VASP 6.6.1 was used with PBEsol to calculate the volume per atom, elastic constant C44, density and Young's modulus of 10 crystals of the Cu3Au type. The table gives the results.

```
crystal  volume per atom (Å³)  C44 (GPa)  density (g/cm³)  Young's modulus (GPa)
CaTl3                    27.1         21            10.02                  41.35
ThSn3                    25.8         47             9.46                  92.18
CeSn3                    24.9         49             8.27                  99.50
Zr3Ga                    19.8         77             7.19                 144.72
YAl3                     18.8         67             3.75                 155.03
LaPd3                    17.9         59            10.64                 141.44
Pd3Pb                    16.5         69            13.28                 149.12
Pd3Sn                    15.7         83            11.59                 180.52
AgPt3                    15.3         99            18.85                 204.09
PdRh3                    13.8        162            12.53                 333.97
```

- Where the Young's modulus is higher, the elastic constant C44 is mostly higher too.
- Check YAl3 and Zr3Ga for yourself. YAl3 has the higher Young's modulus (155.03 GPa, against 144.72 GPa for Zr3Ga), yet its elastic constant C44 (67 GPa) is lower than that of Zr3Ga (77 GPa).
- PdRh3 has the highest elastic constant C44 in the table, at 162 GPa. CaTl3 has the lowest, at 21 GPa.
- 4 crystals in the table contain palladium. Their mean elastic constant C44 is 93 GPa. The others average 60 GPa.